The table below lists the effective electron mass and band gap of 7 crystals that contain boron, which I calculated with LDA in GPAW. The geometries used here come from an earlier relaxation with PBEsol, which is a different method. The column with the mean atomic mass needs no calculation, since the formula already fixes it.

| crystal | electron mass (mₑ) | mean atomic mass (u) | band gap (eV) |
|---|---|---|---|
| In3BP4 (P-43m) | 0.277 | 59.9 | 0.491 |
| GaBSbP (P3m1) | 0.362 | 58.3 | 0.639 |
| B3SbAsP (Cm) | 0.298 | 43.3 | 0.641 |
| GaB2P3 (Imm2) | 0.323 | 30.7 | 0.477 |
| AlGa2BN4 (Pm) | 0.325 | 29.2 | 3.054 |
| AlGaB2N4 (Amm2) | 0.478 | 21.8 | 3.061 |
| AlBN2 (Pmc2_1) | 0.700 | 16.5 | 3.975 |

As a rough rule, the higher the mean atomic mass, the smaller the band gap, with some exceptions. Compare GaBSbP and GaB2P3. The mean atomic mass is 58.3 u for GaBSbP and 30.7 u for GaB2P3, the band gap 0.639 eV and 0.477 eV. Here the crystal with the higher mean atomic mass has the larger band gap, contrary to the trend.